### Density and volume per atom of crystals that contain tungsten from calculation

Calculations with MACE 0.3.16 at the MACE-MPA-0 level yielded the density and volume per atom reported below for 16 crystals that contain tungsten. The mean atomic mass is not a calculated result but follows directly from the chemical formula.

| crystal | mean atomic mass (u) | density (g/cm³) | volume per atom (Å³) |
|---|---|---|---|
| TaW3Si4Ge4 (Cm) | 94.6 | 10.752 | 14.61 |
| VW3MoC4N (Cm) | 76.0 | 12.595 | 10.03 |
| ZrW4C5 (P-6m2) | 88.7 | 13.673 | 10.77 |
| Cr2WMoN4 (P-3m1) | 55.0 | 9.864 | 9.26 |
| Ta2W (Fmmm) | 181.9 | 17.363 | 17.40 |
| FeW (Cmmm) | 119.8 | 14.699 | 13.54 |
| Li2WGeO6 (P4/m) | 36.6 | 5.772 | 10.54 |
| WMoN (Imma) | 97.9 | 13.313 | 12.22 |
| TiW4 (C2/m) | 156.6 | 16.205 | 16.05 |
| Sr2MgWO6 (P4/mbm) | 47.9 | 6.055 | 13.15 |
| HfWO5 (I4mm) | 63.2 | 5.255 | 19.97 |
| HfWSi4 (P2/c) | 79.1 | 8.940 | 14.69 |
| VWO4 (P2/c) | 49.8 | 7.233 | 11.43 |
| WO3 (ReO3 type) | 58.0 | 6.687 | 14.39 |
| HfW2MoN4 (P-3m1) | 87.3 | 13.736 | 10.55 |
| WB (Cmcm) | 97.3 | 15.479 | 10.44 |

In general, a higher mean atomic mass goes along with a higher density in this set. This trend does not hold for every pair, however. Of HfWO5 and VWO4, HfWO5 has the higher mean atomic mass (63.2 u against 49.8 u), yet its density (5.255 g/cm³) is lower than that of VWO4 (7.233 g/cm³). Although its atoms are heavier, HfWO5 is the less dense of the two because they take up more room, with a volume per atom of 19.97 Å³ against 11.43 Å³ for VWO4. An additional exception appears for TaW3Si4Ge4 and HfW2MoN4, where the higher mean atomic mass belongs to TaW3Si4Ge4 (94.6 u, as opposed to 87.3 u) even though the density of TaW3Si4Ge4 is lower (10.752 g/cm³ compared with 13.736 g/cm³). That TaW3Si4Ge4 is less dense than HfW2MoN4 even though its atoms are heavier is explained by the space they occupy, namely 14.61 Å³ per atom against 10.55 Å³ for HfW2MoN4. Among the crystals in the table, Ta2W has the highest density (17.363 g/cm³), whereas HfWO5 has the lowest (5.255 g/cm³). The 5 crystals that contain oxygen have a mean density of 6.200 g/cm³, while the remaining ones average 13.329 g/cm³.

Whether each of these crystals can actually be made cannot be decided from such calculations, and some are known only on paper.